### Calculated values of Young's modulus and elastic constant C33 for crystals that contain scandium

The following table holds the Young's modulus and elastic constant C33 of 11 crystals that contain scandium. Each value was obtained from a PBE calculation in the unnamed code. Calculations of this kind do not show whether all of these crystals can be made. Some of them exist only on paper.

```
crystal	Young's modulus (GPa)	C33 (GPa)
Sc4AlN5 (R-3m)	355.1	445.8
Y2ScGaN4 (R-3m)	187.6	343.9
Sc2InN3 (I4/mmm)	299.8	298.2
ScInN2 (P4/nmm)	277.8	279.6
LuSc2AlO6 (R3)	211.8	254.8
Sc2AlGaO6 (R3)	213.9	246.0
ScAlIn2O6 (R3)	191.4	240.6
Sc4Ti3O12 (R-3)	249.6	205.9
La2ScAlO6 (R3)	127.7	193.0
Sc2SeO2 (I4/mmm)	76.1	171.4
ScTl3C3 (P6_3/mmc)	93.3	76.0
```

On the whole, the crystals with the higher elastic constant C33 are also those with the higher Young's modulus. Y2ScGaN4 and Sc4Ti3O12 form an exception. The elastic constant C33 of Y2ScGaN4 (343.9 GPa) is higher than that of Sc4Ti3O12 (205.9 GPa). Even so, the Young's modulus of Y2ScGaN4 (187.6 GPa) is lower than that of Sc4Ti3O12 (249.6 GPa).

A mean Young's modulus of 280.1 GPa holds for the 4 crystals that contain nitrogen. The rest have a mean of 166.3 GPa. The Young's modulus is highest for Sc4AlN5 (355.1 GPa). It is lowest for Sc2SeO2 (76.1 GPa).